### Magnesium interstitials: maximum shift of a host atom and defect formation energy

For 9 magnesium interstitials, the table gives maximum shift of a host atom and defect formation energy as calculated with PBEsol in VASP.

```
crystal    crystal structure                             defect  max. shift of a host atom (Å)  defect formation energy (eV)
Mg2NCl                  R-3m  Mg interstitial, cell of 29 atoms                          1.646                           6.5
MgSe               rock salt  Mg interstitial, cell of 33 atoms                          0.441                           6.2
MgAl2                  P-3m1  Mg interstitial, cell of 25 atoms                          0.525                           3.1
Mg                       fcc  Mg interstitial, cell of 28 atoms                          0.396                           2.4
LaMg2            cubic Laves  Mg interstitial, cell of 25 atoms                          1.282                           1.8
Mg4AlSb                 R-3m  Mg interstitial, cell of 25 atoms                          0.243                           0.4
MgSc2Se4              spinel  Mg interstitial, cell of 29 atoms                          1.958                           0.3
MgZn2CdO4               P3m1  Mg interstitial, cell of 33 atoms                          1.285                          -0.8
MgSe2O5                 Pbcn  Mg interstitial, cell of 33 atoms                          1.241                          -1.6
```

Of all entries, the Mg interstitial in Mg2NCl has the highest defect formation energy (6.5 eV) and the Mg interstitial in MgSe2O5 the lowest (-1.6 eV). No clear link between defect formation energy and maximum shift of a host atom appears in these data.

The energies given are for neutral defects whose atoms come from or go to the pure elements.